The table lists the distance to the site's neighbours and change in volume per atom of 9 point defects in crystals that contain palladium, calculated with MACE-MPA-0 in MACE.

```
crystal,crystal structure,defect,mean distance to neighbours (Å),change in volume (%)
PdS,P4_2/m,"Br-doped, cell of 32 atoms",2.522,1.122
Cu4Pd,C2/m,"Ni-doped, cell of 30 atoms",2.571,-1.219
Ni2Pd,CdI2 type,11.1% Co,2.600,-1.400
PdIrSi2,Pmm2,8.33% Ga,2.720,0.494
PdSe2,Pa-3,"Br-doped, cell of 24 atoms",2.740,1.002
Pd2Pt,P-3m1,"Ga-doped, cell of 27 atoms",2.769,-0.405
FePd3,Cu3Au type,"Au-doped, cell of 32 atoms",2.787,0.501
MgPd3,Cu3Au type,11.1% Ce,2.877,1.719
InPd,CsCl type,"Ag-doped, cell of 32 atoms",2.910,-0.344
```

The change in volume per atom does not follow the distance to the site's neighbours in any clear way here. The change in volume per atom is largest for MgPd3 with 11.1% Ce (1.719 %) and smallest for Ni2Pd with 11.1% Co (-1.400 %).